We calculated the maximum gap near the Fermi level and defect formation energy of 15 point defects in crystals that contain niobium at the PBEsol level with VASP. The values are listed in the table below.

```
crystal,crystal structure,defect,max. gap near the Fermi level (eV),defect formation energy (eV)
CsNbWO6,Imma,"W vacancy, cell of 35 atoms",2.17,18.788
LuNbO4,P2/c,"Lu vacancy, cell of 23 atoms",2.78,14.335
Na2TaNbO6,R-3,"Na-on-Ta antisite, cell of 40 atoms",2.06,14.110
Ta3NbO10,Amm2,"O vacancy (site 5 of 6), cell of 27 atoms",1.74,6.011
KNbO3,Amm2,"O vacancy (site 2 of 2), −1% biaxial strain in the (100) plane, cell of 29 atoms",1.74,5.329
NbCu3S4,P-43m,"Cu-on-Nb antisite, cell of 32 atoms",1.15,4.742
K2TaNbO6,Fm-3m,"K vacancy, cell of 29 atoms",1.75,4.473
Li7NbO6,R3,"Li vacancy (site 2 of 3), cell of 27 atoms",3.82,3.822
Nb2SeCO2,P2_1,"Nb vacancy (next to 2 C and 2 O), cell of 23 atoms",0.42,3.693
Sc2TaNbO8,P2,"Nb interstitial, cell of 25 atoms",1.97,3.401
K3Ta2NbB2O12,Amm2,"B interstitial, cell of 41 atoms",2.03,2.990
NaLiTaNbO6,R3,"Nb-on-Na antisite, cell of 40 atoms",2.96,2.877
YNbO4,P2/c,"Y interstitial, cell of 25 atoms",2.62,2.673
K3Ta2NbO9,P4/mmm,"Nb-on-Ta antisite, cell of 30 atoms",1.57,0.613
K3TaNb2O9,Amm2,"H interstitial, cell of 31 atoms",1.79,0.436
```

The maximum gap near the Fermi level ranges from 0.42 eV for the Nb vacancy in Nb2SeCO2 to 3.82 eV for the Li vacancy in Li7NbO6. The data do not reveal any clear connection between the maximum gap near the Fermi level and the defect formation energy. Although the maximum gap near the Fermi level is nearly identical for the Na-on-Ta antisite in Na2TaNbO6 (2.06 eV) and the B interstitial in K3Ta2NbB2O12 (2.03 eV), their defect formation energies differ markedly, at 14.110 eV and 2.990 eV. The defects considered are neutral. Defect energies are given with respect to the pure elements as the reservoirs for added or removed atoms.